### Survey of bulk modulus and elastic constant C44 in crystals that contain palladium

For this screening we calculated the bulk modulus and elastic constant C44 of 10 crystals that contain palladium using optB88-vdW as implemented in CP2K, and the results are collected in the table.

| crystal | bulk modulus (GPa) | C44 (GPa) |
|---|---|---|
| PdTe (NiAs type) | 92.17 | 21 |
| LuPd2Sn (Heusler) | 117.13 | 51 |
| TiPdSn (half-Heusler) | 114.09 | 52 |
| ZrPdSn (half-Heusler) | 114.97 | 59 |
| Zr2Pd (I4/mmm) | 127.96 | 62 |
| HfPdSn (half-Heusler) | 120.08 | 63 |
| TiPdGe (half-Heusler) | 130.84 | 66 |
| PdP2 (Pa-3) | 134.24 | 70 |
| Hf2Pd (I4/mmm) | 138.95 | 76 |
| ScPd3 (Cu3Au type) | 153.85 | 85 |

Sorting the table by elastic constant C44 shows that the bulk modulus mostly increases along with it, in the sense that a higher elastic constant C44 tends to go with a higher bulk modulus. Not every crystal fits, though. TiPdSn has an elastic constant C44 of 52 GPa against 51 GPa for LuPd2Sn, but its bulk modulus, at 114.09 GPa, is lower than the 117.13 GPa of LuPd2Sn. ScPd3 stands out with the highest elastic constant C44 in the table (85 GPa), and PdTe has the lowest elastic constant C44 (21 GPa). In the series TiPdSn 52 GPa, ZrPdSn 59 GPa, HfPdSn 63 GPa, only one element changes, moving down its group, and the elastic constant C44 rises at every step.